## Crystals with the Heusler structure that contain tin: volume per atom and elastic constant C11

Below are volume per atom and elastic constant C11 of 14 crystals with the Heusler structure that contain tin. All values were calculated with PBEsol in VASP 6.6.1.

<table>
<tr><th>crystal</th><th>volume per atom (Å³)</th><th>C11 (GPa)</th></tr>
<tr><td>Ni2CuSn</td><td>12.823</td><td>170</td></tr>
<tr><td>VCo2Sn</td><td>13.068</td><td>248</td></tr>
<tr><td>TiFe2Sn</td><td>13.222</td><td>362</td></tr>
<tr><td>TiCo2Sn</td><td>13.525</td><td>264</td></tr>
<tr><td>MgNi2Sn</td><td>14.143</td><td>163</td></tr>
<tr><td>ZrFe2Sn</td><td>14.594</td><td>335</td></tr>
<tr><td>TiRu2Sn</td><td>15.058</td><td>384</td></tr>
<tr><td>HfRu2Sn</td><td>16.122</td><td>378</td></tr>
<tr><td>ScPd2Sn</td><td>17.129</td><td>160</td></tr>
<tr><td>ScPt2Sn</td><td>17.430</td><td>157</td></tr>
<tr><td>YCu2Sn</td><td>17.458</td><td>141</td></tr>
<tr><td>LiAg2Sn</td><td>17.547</td><td>82</td></tr>
<tr><td>MnAg2Sn</td><td>17.668</td><td>90</td></tr>
<tr><td>YAu2Sn</td><td>20.763</td><td>112</td></tr>
</table>

Elastic constant C11 tends to be lower where volume per atom is larger. One exception: the volume per atom of TiRu2Sn is larger than that of Ni2CuSn, 15.058 Å³ against 12.823 Å³, yet its elastic constant C11, 384 GPa, is higher than 170 GPa. Volume per atom averages 13.935 Å³ over the 3 crystals that contain titanium and 16.250 Å³ over the remaining ones. The largest volume per atom belongs to YAu2Sn (20.763 Å³), the smallest volume per atom to Ni2CuSn (12.823 Å³).